## Table of mean nearest-neighbour distance and elastic constant C12 for crystals of space group P-43m

Listed below are 10 crystals of space group P-43m with their mean nearest-neighbour distance and elastic constant C12. All values were computed with MACE-MPA-0 using MACE 0.3.16.

```json
[
  {"crystal": "MgCu3O4", "mean nearest-neighbour distance (Å)": 1.9746, "C12 (GPa)": 119},
  {"crystal": "Zn3CdO4", "mean nearest-neighbour distance (Å)": 2.0396, "C12 (GPa)": 105},
  {"crystal": "W4GeC3", "mean nearest-neighbour distance (Å)": 2.1229, "C12 (GPa)": 88},
  {"crystal": "GaB3Sb4", "mean nearest-neighbour distance (Å)": 2.3590, "C12 (GPa)": 70},
  {"crystal": "Zr3TiSe8", "mean nearest-neighbour distance (Å)": 2.6091, "C12 (GPa)": 56},
  {"crystal": "Zn4SeS3", "mean nearest-neighbour distance (Å)": 2.3823, "C12 (GPa)": 56},
  {"crystal": "Cu3Sb2P4", "mean nearest-neighbour distance (Å)": 2.4977, "C12 (GPa)": 55},
  {"crystal": "Zn4TeSe3", "mean nearest-neighbour distance (Å)": 2.5280, "C12 (GPa)": 43},
  {"crystal": "In4Sb3P", "mean nearest-neighbour distance (Å)": 2.7140, "C12 (GPa)": 37},
  {"crystal": "Ge3Sn5", "mean nearest-neighbour distance (Å)": 2.6917, "C12 (GPa)": 35}
]
```

The elastic constant C12 and the mean nearest-neighbour distance broadly move in opposite directions across the table. The trend does not hold for Zr3TiSe8 against Cu3Sb2P4. Although Zr3TiSe8 has a higher elastic constant C12, 56 GPa compared with 55 GPa, its mean nearest-neighbour distance of 2.6091 Å is larger than the 2.4977 Å of Cu3Sb2P4. Of all entries, MgCu3O4 has the highest elastic constant C12, at 119 GPa. Ge3Sn5 has the lowest, at 35 GPa.